This table covers change in volume per atom, maximum gap near the Fermi level and maximum atomic spin moment for 6 point defects in crystals that contain zinc. The numbers come from calculations. They were run in VASP 6.6.1 with PBE.

| crystal | crystal structure | defect | change in volume (%) | max. gap near the Fermi level (eV) | max. spin moment of an atom (μB) |
|---|---|---|---|---|---|
| MgZnO2 | P-4m2 | Cu-doped, +2% biaxial strain in the (001) plane, cell of 32 atoms | -0.5 | 0.64 | 0.578 |
| Li6ZnO4 | P4_2/nmc | Cu-doped, cell of 44 atoms | -0.1 | 2.55 | 0.561 |
| Zn3Ga2O6 | R3m | 5.56% N | 0.3 | 0.88 | 0.352 |
| ZnGa2O4 | spinel | 12.5% N | 0.7 | 1.61 | 0.407 |
| Zn5SeS4 | I-4 | Ga-doped, cell of 30 atoms | 1.6 | 1.41 | 0.253 |
| Mg4ZnO5 | R-3m | Ag-doped, cell of 40 atoms | 2.0 | 1.60 | 0.365 |

The change in volume per atom and the maximum atomic spin moment tend to move in opposite directions. A larger change in volume per atom usually comes with a smaller maximum atomic spin moment. Not every pair fits. ZnGa2O4 with 12.5% N has the larger change in volume per atom, 0.7 % compared with 0.3 % for Zn3Ga2O6 with 5.56% N. Its maximum atomic spin moment, 0.407 μB, is larger than the 0.352 μB of Zn3Ga2O6 with 5.56% N.